The following table holds surface energy, density of states near the Fermi level, work function and mean nearest-neighbour distance of 17 films with (110) faces, as computed with PBEsol in VASP.

| crystal | crystal structure | film | surface energy (J/m²) | DOS within 0.2 eV of the Fermi level (states/eV per atom) | work function (eV) | mean nearest-neighbour distance (Å) |
|---|---|---|---|---|---|---|
| CuPtO2(110) | Pmna | 8.2 Å | 1.4 | 0.64 | 5.1 | 1.93 |
| ZrCd2(110) | I4/mmm | 11.0 Å | 1.3 | 0.79 | 4.0 | 3.00 |
| Ga2RhRu(110) | Heusler | 6.3 Å | 1.9 | 0.71 | 4.8 | 2.55 |
| FeCo4(110) | I4/mmm | 5.2 Å | 2.9 | 1.26 | 4.8 | 2.42 |
| Co3IrRu(110) | I4mm | 7.4 Å | 3.0 | 1.42 | 5.1 | 2.39 |
| CoNiCu2(110) | Pmmm | 6.1 Å | 1.9 | 1.11 | 5.1 | 2.40 |
| ZrAlC2(110) | P4/mmm | 11.4 Å | 1.3 | 0.62 | 4.1 | 2.19 |
| TiCuRuW(110) | P4mm | 4.4 Å | 2.1 | 0.91 | 4.2 | 2.55 |
| La2Ni3(110) | Cmce | 8.8 Å | 1.3 | 0.99 | 3.0 | 2.49 |
| FeCu(110) | P4/mmm | 8.7 Å | 2.2 | 0.93 | 4.6 | 2.44 |
| Ta2NbRu3(110) | P4/mmm | 4.3 Å | 2.6 | 1.21 | 4.5 | 2.58 |
| Ta(110) | bcc | 11.6 Å | 2.6 | 1.35 | 4.9 | 2.78 |
| TiNbAl2Ru(110) | I4mm | 8.7 Å | 2.0 | 0.69 | 4.3 | 2.59 |
| ZrTiN2(110) | P4/mmm | 11.0 Å | 1.4 | 0.40 | 2.5 | 2.15 |
| NbRh(110) | P4/mmm | 10.0 Å | 2.7 | 0.99 | 4.4 | 2.71 |
| LaC2(110) | I4/mmm | 16.5 Å | 0.6 | 0.34 | 2.5 | 1.74 |
| GaBi(110) | zinc blende | 6.7 Å | 0.4 | 0.17 | 4.3 | 2.74 |

The surface energy is highest for Co3IrRu(110) (3.0 J/m²) and lowest for GaBi(110) (0.4 J/m²). The surface energy and the density of states near the Fermi level tend to rise together here: a higher surface energy usually comes with a higher density of states near the Fermi level. TiNbAl2Ru(110) and La2Ni3(110) do not fit the tendency. With the higher surface energy (2.0 J/m² against 1.3 J/m²), TiNbAl2Ru(110) still has the lower density of states near the Fermi level (0.69 states/eV per atom against 0.99 states/eV per atom). The 3 crystals that contain cobalt have a mean surface energy of 2.6 J/m². The others average 1.7 J/m².